**Crystals that contain zinc: mean nearest-neighbour distance and maximum zone-centre phonon frequency without LO shift**

The data set covers 12 crystals that contain zinc. For each of them it gives the mean nearest-neighbour distance and maximum zone-centre phonon frequency without LO shift, calculated with PET-MAD-S 1.6 using UPET.

| crystal | structure | mean nearest-neighbour distance (Å) | max. phonon at Γ, no LO shift (cm⁻¹) |
|---|---|---|---|
| Sr2ZnN2 | I4/mmm | 2.11 | 678.55 |
| ZnSiP2 | I-42d | 2.28 | 467.18 |
| ZnPb2SeS2 | P3m1 | 2.75 | 252.95 |
| ScZn2Au | Heusler | 2.75 | 249.13 |
| ZnAu2GeS4 | I-42m | 2.34 | 333.93 |
| ZnHg4S5 | R3m | 2.49 | 316.86 |
| ZnCu2GeTe2Se2 | P1 | 2.46 | 228.17 |
| Zn3Be2Se4S | I-4m2 | 2.32 | 545.82 |
| MgZnF4 | Cmmm | 1.99 | 522.00 |
| Mg2Zn3Te4S | Cm | 2.56 | 306.53 |
| Zn3Be2SeS4 | I-4m2 | 2.25 | 596.69 |
| CaZn2SbP | P3m1 | 2.62 | 250.77 |

At the top end of the maximum zone-centre phonon frequency without LO shift range stands Sr2ZnN2 with 678.55 cm⁻¹. The bottom end is ZnCu2GeTe2Se2 with 228.17 cm⁻¹. Crystals with a larger mean nearest-neighbour distance mostly have a lower maximum zone-centre phonon frequency without LO shift, though not every pair follows this.

One exception is ZnPb2SeS2: its mean nearest-neighbour distance is larger than that of ZnCu2GeTe2Se2 (2.75 Å against 2.46 Å), yet its maximum zone-centre phonon frequency without LO shift is higher, at 252.95 cm⁻¹ against 228.17 cm⁻¹. A close match in mean nearest-neighbour distance does not mean a close match in maximum zone-centre phonon frequency without LO shift. ZnAu2GeS4 has 2.34 Å and Zn3Be2Se4S 2.32 Å, yet the maximum zone-centre phonon frequency without LO shift is 333.93 cm⁻¹ for the one and 545.82 cm⁻¹ for the other.